The following table holds calculated minimum direct gaps for 10 crystals that contain germanium. The calculations used LDA and were run in GPAW. Before these calculations, the structures were relaxed with r2SCAN+rVV10. The mean atomic mass is not a result of the calculations but follows directly from the formula.

| crystal | structure | minimum direct gap (eV) | mean atomic mass (u) |
|---|---|---|---|
| GeSnTeSe | Pmc2_1 | 0.56 | 99.5 |
| PdGeS3 | C2/m | 1.31 | 55.0 |
| GeO | P4/nmm | 1.65 | 44.3 |
| Ge2SeS | Amm2 | 0.70 | 64.1 |
| SiGe4C3 | Pmm2 | 0.58 | 44.3 |
| CdGeO2 | P4/nmm | 1.66 | 54.3 |
| GeBiSbTe4 | Cm | 0.34 | 130.5 |
| Ge2Sn2Se3S | Pm | 0.96 | 81.5 |
| GeSnTeSe | P-6m2 | 0.56 | 99.5 |
| GeSnO2 | P4mm | 1.81 | 55.8 |

As a tendency, the minimum direct gap is smaller in those crystals whose mean atomic mass is higher. The tendency does not hold for GeSnO2 and SiGe4C3. Although GeSnO2 has a higher mean atomic mass (55.8 u, compared with 44.3 u), its minimum direct gap is larger: 1.81 eV against 0.58 eV. Taking the 3 crystals that contain oxygen as a group, their mean minimum direct gap is 1.71 eV, against 0.72 eV for all others. With 1.81 eV, GeSnO2 has the largest minimum direct gap of all, while the minimum direct gap of GeBiSbTe4, 0.34 eV, is the smallest in the table. These calculations leave open whether all the crystals can be made, and a number of them exist only on paper.